**Exercise: mean nearest-neighbour distance, minimum direct gap, density and formation energy for a set of crystals that contain silicon**

Consider the following 7 crystals that contain silicon. Their mean nearest-neighbour distance, minimum direct gap, density and formation energy were calculated using the unnamed code at the r2SCAN+SOC level, and the results are given in the table.

\begin{tabular}{lrrrrr}
\hline
crystal & structure & mean nearest-neighbour distance (Å) & minimum direct gap (eV) & density (g/cm³) & formation energy (eV/atom) \\
\hline
Ca3SiTe & P-6m2 & 3.1067 & 0.66 & 3.0 & -0.903 \\
Ca3SiS & P3m1 & 2.8865 & 1.09 & 2.1 & -0.952 \\
Li2ZnSiSe2S2 & C2 & 2.2705 & 2.84 & 3.3 & -1.065 \\
CaCu2SiSeS3 & Cm & 2.2642 & 2.09 & 3.8 & -0.967 \\
ZnCu2SiSe2S2 & C2 & 2.2484 & 1.22 & 4.7 & -0.584 \\
Ti3SiC4 & P-43m & 1.9635 & 1.01 & 3.7 & -0.239 \\
Si5GeC6 & P3m1 & 1.8921 & 3.53 & 3.7 & -0.234 \\
\hline
\end{tabular}

Of all the crystals listed, ZnCu2SiSe2S2 has the highest density (4.7 g/cm³) and Ca3SiS the lowest (2.1 g/cm³). The density and the mean nearest-neighbour distance broadly move in opposite directions: the crystals with a higher density are, for the most part, those with a smaller mean nearest-neighbour distance. Compare ZnCu2SiSe2S2 with Si5GeC6: ZnCu2SiSe2S2 has the higher density, 4.7 g/cm³ as against 3.7 g/cm³, and yet its mean nearest-neighbour distance (2.2484 Å) is larger than that of Si5GeC6 (1.8921 Å).

Whether all of these crystals can actually be made is not something these calculations reveal, and some have so far existed only on paper.